## Calculated electron affinity, ionisation energy and minimum direct gap of films with (110) faces

This section reports electron affinity, ionisation energy and minimum direct gap of 9 films with (110) faces, computed with r2SCAN in the unnamed plane-wave code.

```
crystal,crystal structure,film,electron affinity (eV),ionisation energy (eV),minimum direct gap (eV)
HfO2(110),P4_2/mnm,13.8 Å,3.39,7.66,4.4
NaH(110),rock salt,8.5 Å,0.99,4.22,4.2
NbBiO4(110),Cmc2_1,11.3 Å,3.66,6.71,3.2
ScInN2(110),P4/mmm,4.5 Å,3.58,3.86,0.9
GaN(110),zinc blende,8.1 Å,4.01,5.90,2.0
GaSb(110),–,"9 Å, Sb at the surface",3.92,4.62,1.3
Cs3AlF6(110),Fm-3m,13.0 Å,0.90,6.79,5.9
Cd2SeS(110),I-42d,8.4 Å,4.19,6.13,1.9
Li2SiO3(110),Cmc2_1,9.2 Å,2.08,7.12,5.3
```

The electron affinity and the minimum direct gap broadly move in opposite directions: a larger electron affinity usually comes with a smaller minimum direct gap. The tendency does not hold for GaN(110) compared with ScInN2(110). With a larger electron affinity (4.01 eV, against 3.58 eV for ScInN2(110)), GaN(110) has a larger minimum direct gap, 2.0 eV against 0.9 eV. In this table the electron affinity is largest for Cd2SeS(110) and smallest for Cs3AlF6(110), with values of 4.19 eV and 0.90 eV.